Values of band gaps for crystals of space group P1 that contain oxygen

The following 13 crystals of space group P1 that contain oxygen are shown with band gaps. The calculations used HSE06@PBE and were run in GPAW. The structures were relaxed with PBE before these calculations. The mean atomic mass was not calculated with the other values. It is taken from the formula.

```
crystal      mean atomic mass (u)  band gap (eV)
ZnBe10CdO12                  19.2            5.0
GaInP6O18                    25.3            6.5
CaAlGa3O7                    32.4            4.5
Al5InWO12                    32.9            4.7
SiGeSnO6                     35.0            4.6
AlGa5In2O12                  39.9            3.5
Ca4Zr4S11O                   44.7            2.5
Li3TaTe4O12                  45.2            4.3
Ga3In5O12                    48.8            2.6
Na2BiSbO4                    55.1            2.1
BaSr3In4O10                  56.6            2.2
WO3                          58.0            4.5
Ba3SrIn4O10                  62.2            2.1
```

A higher mean atomic mass goes with a smaller band gap in most cases here. Not every pair fits. For WO3 the mean atomic mass is 58.0 u, for Ca4Zr4S11O it is 44.7 u, so WO3 has the higher mean atomic mass. Its band gap, 4.5 eV, is still larger than that of Ca4Zr4S11O, 2.5 eV. The mean atomic mass of Ca4Zr4S11O (44.7 u) is close to that of Li3TaTe4O12 (45.2 u). The band gap, though, is 2.5 eV for Ca4Zr4S11O and 4.3 eV for Li3TaTe4O12.